## Computed values of band gap, mean nearest-neighbour distance and surface energy for films that contain tellurium

For 11 films that contain tellurium, the band gap, mean nearest-neighbour distance and surface energy were calculated with PBEsol, using VASP 6.6.1, and are given below.

```
crystal,crystal structure,film,band gap (eV),mean nearest-neighbour distance (Å),surface energy (J/m²)
LaCuTeO(100),P4/nmm,6.2 Å,0.835,2.3966,0.7
Mg3Te2S(11-20),P-3m1,10.0 Å,0.495,2.6826,0.6
NiTe(11-20),NiAs type,4.0 Å,0.000,2.4878,0.5
Mg4HgTe5(100),I-4,10.2 Å,1.536,2.7519,0.5
Bi2TeSe(11-20),R-3m,7.0 Å,0.000,2.9664,0.4
PbTe(110),rock salt,13.7 Å,0.690,3.0653,0.4
Fe2TeSe(100),Pmmn,3.9 Å,0.000,2.3805,0.3
SnPbTeSe(11-20),R3m,8.8 Å,0.714,2.8426,0.3
SnPb2Te2Se(100),Imm2,8.9 Å,0.412,2.8920,0.3
MgZn2Te3(11-20),P3m1,8.7 Å,2.005,2.6193,0.3
Zn5Te4Se(11-20),R3m,4.2 Å,2.395,2.5035,0.3
```

The calculated mean nearest-neighbour distance was largest for PbTe(110) (3.0653 Å) and smallest for Fe2TeSe(100) (2.3805 Å). Within this table, no clear connection was found between the surface energy of a crystal and its mean nearest-neighbour distance.